The table lists mean nearest-neighbour distance, band gap and density of states near the Fermi level for 10 crystals that contain oxygen, calculated with PBEsol in Quantum ESPRESSO.

| crystal | mean nearest-neighbour distance (Å) | band gap (eV) | DOS within 0.2 eV of the Fermi level (states/eV per atom) |
|---|---|---|---|
| AgW2O6 (Fm-3m) | 2.0067 | 0.0 | 0.154 |
| NaNbSnBiO6 (F-43m) | 2.1789 | 0.0 | 0.177 |
| Sr2ZrNbO6 (I4/m) | 2.1398 | 0.0 | 0.231 |
| La2ScFeO6 (P4/mmm) | 2.0783 | 0.0 | 0.385 |
| Sr2Ti2P2OF2 (I4/mmm) | 2.3252 | 0.0 | 0.416 |
| IrWO5 (I4mm) | 1.8513 | 0.0 | 0.604 |
| La2VCrO6 (R-3) | 2.0530 | 0.0 | 0.622 |
| Ag2O (CdI2 type) | 2.2982 | 0.0 | 0.635 |
| BaSrRu2O6 (Amm2) | 2.1073 | 0.0 | 0.640 |
| Hf2NbO6 (P-3m1) | 2.1602 | 0.0 | 0.683 |

With 2.3252 Å, Sr2Ti2P2OF2 tops the table in mean nearest-neighbour distance. At the bottom is IrWO5, with 1.8513 Å. In this set, the mean nearest-neighbour distance does not follow the density of states near the Fermi level in any clear way.

Band gaps from PBEsol tend to fall below measured ones. Such calculations do not establish that each crystal can be made, and some of them exist only on paper.